**Mean nearest-neighbour distance and minimum direct gap across crystals that contain mercury**

Here are 9 crystals that contain mercury with their mean nearest-neighbour distance and minimum direct gap. These values come from PBEsol calculations run in VASP. Unlike the other columns, the mean atomic mass is simply worked out from the formula.

| crystal | structure | mean nearest-neighbour distance (Å) | minimum direct gap (eV) | mean atomic mass (u) |
|---|---|---|---|---|
| MgHgGeSnO6 | R3 | 1.981 | 1.289 | 51 |
| HgPbAsBr | R3m | 2.661 | 1.099 | 141 |
| Mg3Hg3Se2S4 | Cm | 2.505 | 0.650 | 80 |
| MgZnHg2S4 | Pmm2 | 2.443 | 0.591 | 77 |
| Cu2HgSiTeSeS2 | Cm | 2.313 | 0.338 | 78 |
| Hg2Pb4SeS5 | P3m1 | 2.699 | 0.335 | 122 |
| Zn2CdHgTe4 | R3m | 2.692 | 0.212 | 119 |
| Zn3Hg2Te5 | I-4m2 | 2.690 | 0.195 | 124 |
| Zn2HgTe2Se | I-4m2 | 2.590 | 0.164 | 111 |

Looking down the columns, crystals with a larger mean nearest-neighbour distance usually also show a higher mean atomic mass. Compare Hg2Pb4SeS5 with HgPbAsBr. Although Hg2Pb4SeS5 has the larger mean nearest-neighbour distance, 2.699 Å against 2.661 Å, its mean atomic mass of 122 u is lower than that of HgPbAsBr, 141 u. The largest mean nearest-neighbour distance in the table belongs to Hg2Pb4SeS5 (2.699 Å). The smallest belongs to MgHgGeSnO6 (1.981 Å).